**Crystals that contain phosphorus: maximum zone-centre phonon frequency without LO shift and Young's modulus**

Calculation setup: GFN1-xTB, code tblite. The table gives maximum zone-centre phonon frequency without LO shift and Young's modulus for 15 crystals that contain phosphorus.

| crystal | structure | max. phonon at Γ, no LO shift (cm⁻¹) | Young's modulus (GPa) |
|---|---|---|---|
| In6AsP5 | Pmm2 | 348.1 | 59 |
| Ga4SbAs2P | I-42m | 300.7 | 76 |
| AlGa4As4P | R3m | 339.0 | 79 |
| AlGa2In3P6 | P3m1 | 386.7 | 80 |
| Al4Ga2As4PN | C222 | 418.0 | 81 |
| Al3As2P | P6_3mc | 428.8 | 81 |
| AlGa2As2P | C2 | 381.9 | 82 |
| Al3As2P | Imm2 | 403.7 | 82 |
| Al5GaAs3P3 | P3m1 | 430.7 | 85 |
| Al5GaAs2P4 | Cm | 405.3 | 90 |
| Al5GaSbP5 | Cm | 418.8 | 90 |
| Al8AsP7 | Pmm2 | 419.1 | 92 |
| Al3Ga3P5N | Pmm2 | 425.9 | 96 |
| BP | P-6m2 | 922.0 | 96 |
| B2PN | Amm2 | 1350.8 | 200 |

Crystals with a higher maximum zone-centre phonon frequency without LO shift tend to have a higher Young's modulus as well, though not without exceptions. Al3As2P (P6_3mc) goes against this: its maximum zone-centre phonon frequency without LO shift is higher than that of Al5GaAs2P4 (428.8 cm⁻¹ against 405.3 cm⁻¹), yet its Young's modulus is lower (81 GPa against 90 GPa). Splitting the table, the 11 crystals that contain aluminium average 405.3 cm⁻¹ in maximum zone-centre phonon frequency without LO shift, against 730.4 cm⁻¹ for all others.